On the density of states near the Fermi level and Young's modulus of crystals of space group P4/mbm

We calculated the density of states near the Fermi level and Young's modulus of 8 crystals of space group P4/mbm with PBEsol in the unnamed plane-wave code. The table reports the results.

```
crystal   DOS within 0.2 eV of the Fermi level (states/eV per atom)  Young's modulus (GPa)
Th3Al2                                                         1.15                  95.16
Zr2TiSi2                                                       0.99                 241.69
Ti2PtSi2                                                       0.62                 265.04
Ti2PdSi2                                                       0.52                 258.18
Ti2TaSi2                                                       0.43                 295.98
Zr2TaSi2                                                       0.41                 280.77
Hf2TaSi2                                                       0.38                 291.88
TiTa2Si2                                                       0.29                 334.87
```

Of all crystals in the table, Th3Al2 has the highest density of states near the Fermi level, at 1.15 states/eV per atom. The lowest density of states near the Fermi level belongs to TiTa2Si2, at 0.29 states/eV per atom. The density of states near the Fermi level and the Young's modulus broadly run in opposite directions. The tendency does not hold for Ti2PtSi2 and Ti2PdSi2. Although the density of states near the Fermi level is higher for Ti2PtSi2, at 0.62 states/eV per atom compared with 0.52 states/eV per atom, its Young's modulus of 265.04 GPa is higher than the 258.18 GPa of Ti2PdSi2. Consider Ti2TaSi2 0.43 states/eV per atom, Zr2TaSi2 0.41 states/eV per atom, Hf2TaSi2 0.38 states/eV per atom. These crystals differ in a single element from one group, and their density of states near the Fermi level drops with every step down the group.